We calculated the volume per atom and formation energy of 9 crystals of space group P-43m using SevenNet-0 as implemented in SevenNet. The table below collects the values. The average atomic mass came from the formula alone, not from the calculations.

\begin{tabular}{lrrr}
\hline
crystal & volume per atom (Å³) & mean atomic mass (u) & formation energy (eV/atom) \\
\hline
Ti4H3F5 & 9.3 & 24 & -1.707 \\
Ti4HF7 & 10.8 & 27 & -2.348 \\
Li4Zn4AsP3 & 16.3 & 38 & -0.546 \\
Na4Zn4AsP3 & 20.0 & 43 & -0.269 \\
Zn4Cu4AsP3 & 15.6 & 57 & -0.081 \\
TaSi3Ge4 & 22.9 & 69 & 0.309 \\
BaNa3LuSe4 & 34.6 & 77 & -1.241 \\
NaLiZn3Te4 & 28.5 & 82 & -0.579 \\
Zn4Te3Se & 28.1 & 90 & -0.536 \\
\hline
\end{tabular}

Where the mean atomic mass was higher, the volume per atom was usually larger too. One exception was Zn4Te3Se compared with BaNa3LuSe4. Its mean atomic mass was higher, at 90 u versus 77 u, but its volume per atom, at 28.1 Å³, was smaller than the 34.6 Å³ of BaNa3LuSe4. For the 3 crystals that contain sodium, the average volume per atom was 27.7 Å³. The remaining crystals averaged 17.2 Å³. No crystal in the table exceeded the volume per atom of BaNa3LuSe4, which came to 34.6 Å³, and none fell below the 9.3 Å³ of Ti4H3F5.